### Crystals of three elements: volume per atom, density and density of states near the Fermi level

The volume per atom, density and density of states near the Fermi level shown here for 15 crystals of three elements are calculated values. VASP was used, with rVV10 as the method.

| crystal | volume per atom (Å³) | density (g/cm³) | DOS within 0.2 eV of the Fermi level (states/eV per atom) |
|---|---|---|---|
| GaAgO2 (R-3m) | 11.867 | 7.3 | 0.16 |
| B2AsN (P-3m1) | 11.917 | 3.9 | 0.10 |
| Al4Ni3Ru (P4/mmm) | 12.633 | 6.3 | 0.37 |
| Ni3PtSi4 (Pm) | 13.345 | 7.5 | 0.32 |
| Ni2IrSi6 (P-3m1) | 14.504 | 6.1 | 0.30 |
| Ti3WSi4 (Pm) | 14.756 | 6.2 | 0.59 |
| WSiGe (I4mm) | 14.867 | 10.6 | 0.21 |
| InAuO2 (P4/mmm) | 15.510 | 9.2 | 0.49 |
| IrOsS4 (P2/m) | 18.384 | 7.7 | 0.92 |
| Pd2GeSn (Pmn2_1) | 18.883 | 8.9 | 0.29 |
| In3Co2Au3 (P3m1) | 21.592 | 10.1 | 0.64 |
| HfTiSe6 (Pm) | 23.224 | 6.3 | 0.22 |
| TiTeS (P-6m2) | 23.455 | 4.9 | 0.76 |
| Hf3Te5Se (R3) | 30.814 | 7.5 | 0.21 |
| SnTeSe (P-3m1) | 31.014 | 5.8 | 0.56 |

When the volume per atom and the density are compared across the table, no consistent relation is found. Density is obtained as the mean atomic mass divided by the volume per atom. With the mass in u and the volume in Å³, the quotient is multiplied by 1.6605 to give g/cm³. For Ti3WSi4 and WSiGe, almost equal values of volume per atom are found, 14.756 Å³ and 14.867 Å³, while the density differs clearly: 6.2 g/cm³ against 10.6 g/cm³.